Using CP2K at the PBE level, we obtain the maximum atomic spin moment and defect formation energy of 11 point defects in crystals that contain tantalum, listed in the table.

```
crystal        crystal structure                                            defect  max. spin moment of an atom (μB)  defect formation energy (eV)
YTaO4                       P2/c                Ta-on-Y antisite, cell of 24 atoms                             1.292                           5.7
Lu2TaNbSi4O16              P-4m2        Si vacancy (site 1 of 3), cell of 23 atoms                             1.010                          10.0
TaNbB2O8                   I-4m2  Ta-on-B antisite (site 2 of 2), cell of 48 atoms                             0.701                           5.2
KLiTa2O6                    Pmm2                      Ta vacancy, cell of 29 atoms                             0.527                          13.9
Y2TaNbO8                      C2                 Nb interstitial, cell of 25 atoms                             0.452                           3.5
TaNbO5                      C2/m                      Nb vacancy, cell of 27 atoms                             0.381                          12.3
LaTaO4                    P2_1/c                      Ta vacancy, cell of 23 atoms                             0.377                          14.0
LuYTa2O8                      P2        Ta vacancy (site 2 of 2), cell of 23 atoms                             0.259                          15.5
NaLiTa2O6                     R3                      Li vacancy, cell of 39 atoms                             0.091                           4.6
Li2TaNbO6                     R3        Li vacancy (site 1 of 2), cell of 39 atoms                             0.079                           5.5
LiTaO3                       R-3                      Li vacancy, cell of 39 atoms                             0.075                           5.4
```

We find no clear connection between the defect formation energy and the maximum atomic spin moment here. The 4 crystals that contain lithium have a mean maximum atomic spin moment of 0.193 μB, and the others have one of 0.639 μB.

We treat all defects as neutral and compute their energies for atoms exchanged with the pure elements.